For 8 crystals of space group Cmmm, the table shows the maximum atomic spin moment and volume per atom. These were obtained from PBE+U calculations in VASP 6.6.1. The mean atomic mass is not a result of the calculations. It follows from the formula.

```
crystal        mean atomic mass (u)  max. spin moment of an atom (μB)  volume per atom (Å³)
RbFe2F7                          33                               4.4                  13.6
Sr4NbVO8                         44                               1.8                  14.6
Sr4FeMoO8                        45                               4.3                  14.3
MnRh3O6                          46                               4.5                  11.3
Gd5Re2B2C5                       89                               6.9                  15.3
Gd7Cu8Ge10                       93                               6.9                  18.7
Eu2In16Pd2Pt5                   133                               6.7                  23.0
Gd5Ga11Ni6                       87                               6.9                  17.4
```

Most crystals with a higher mean atomic mass also have a larger maximum atomic spin moment. The rule is not strict. Compare Eu2In16Pd2Pt5 with Gd5Re2B2C5. The mean atomic mass is higher for Eu2In16Pd2Pt5 (133 u) than for Gd5Re2B2C5 (89 u). Still, the maximum atomic spin moment of Eu2In16Pd2Pt5 is smaller, at 6.7 μB against 6.9 μB.

Whether each crystal can be made is not settled by such calculations. Some of them exist only on paper.